# Net spin moment per atom and density of states near the Fermi level of crystals that contain barium

The table below collects the net spin moment per atom and density of states near the Fermi level for 7 crystals that contain barium, computed with r2SCAN+rVV10 in VASP 6.6.1. Just so it's clear where the structures come from, they had been relaxed with PBE beforehand, not with the method used for these values. One column doesn't come from the calculations at all. The mean atomic mass follows directly from each formula.

```
crystal	net moment per atom (μB)	DOS within 0.2 eV of the Fermi level (states/eV per atom)	mean atomic mass (u)
BaSrRu2O6 (P4/mmm)	0.4	0.25	52.31
Ba2TaRuO6 (Fm-3m)	0.1	0.34	65.27
Ba2CoMoO6 (Fm-3m)	0.3	0.48	52.55
BaFeSbF (P4/nmm)	0.0	0.41	83.48
Ba2FeMoO6 (Fm-3m)	0.4	0.19	52.24
Ba2RuSnO6 (P4/mmm)	0.2	0.19	59.04
BaSrHfRuO6 (F-43m)	0.2	0.27	60.05
```

On the whole, mean atomic mass and net spin moment per atom pull in opposite directions, in the sense that crystals whose mean atomic mass is higher mostly have a smaller net spin moment per atom. These are calculations, so they do not show whether every crystal here can be made. A few exist only on paper.